Point defects in crystals that contain potassium: gap between filled and empty levels and maximum shift of a host atom

Listed here are 18 point defects in crystals that contain potassium with their gap between filled and empty levels and maximum shift of a host atom, each obtained from a PBE calculation in VASP 6.6.1.

```
crystal     crystal structure                                                              defect  gap between filled and empty levels (eV)  max. shift of a host atom (Å)
K2PdC2                  P-3m1                                    H interstitial, cell of 31 atoms                                     0.161                          0.229
KAlMo2O8                P-3m1                                   Mo interstitial, cell of 37 atoms                                     0.465                          0.898
KCuH3                  I4/mcm                           H vacancy (1-fold site), cell of 29 atoms                                     0.000                          0.494
K3Nb3B2O12              P-62m                                  Nb-on-K antisite, cell of 40 atoms                                     0.000                          0.589
K5Br2Cl3                 C2/m                   Br-on-Cl antisite (site 2 of 2), cell of 30 atoms                                     4.531                          0.089
RbKSn2O3                 R-3m                                         K vacancy, cell of 27 atoms                                     0.000                          0.180
K4BeAsP                   R3m                                  Be-on-P antisite, cell of 28 atoms                                     0.356                          0.110
KBe2BO3F2                 R32                                         K vacancy, cell of 35 atoms                                     0.000                          0.191
KScTeS                    R3m                                         K vacancy, cell of 27 atoms                                     0.000                          0.116
KLuS2                    R-3m                                         K vacancy, cell of 27 atoms                                     0.000                          0.109
K2Be2AsP                P-6m2                          Be vacancy (next to 3 P), cell of 23 atoms                                     0.000                          0.197
KCaCO3F                 P-6m2                                        Ca vacancy, cell of 27 atoms                                     0.244                          0.337
KLaTe2                   R-3m                                  La-on-K antisite, cell of 28 atoms                                     0.000                          0.215
KNbO3                    Amm2                                         K vacancy, cell of 29 atoms                                     0.000                          0.051
KMgBi                  P4/nmm                                        Bi vacancy, cell of 23 atoms                                     0.000                          0.095
KCl                 rock salt                                         K vacancy, cell of 31 atoms                                     0.000                          0.127
Rb3K3Au2O2              P-4m2                    K-on-Rb antisite (site 1 of 2), cell of 30 atoms                                     0.230                          0.079
KTaO3                  P4/mmm  K vacancy, −1% biaxial strain in the (001) plane, cell of 29 atoms                                     0.000                          0.033
```

The largest maximum shift of a host atom in the table belongs to the Mo interstitial in KAlMo2O8, at 0.898 Å, and the smallest to the K vacancy in KTaO3, at 0.033 Å. As far as this table goes, knowing the maximum shift of a host atom says little about the gap between filled and empty levels.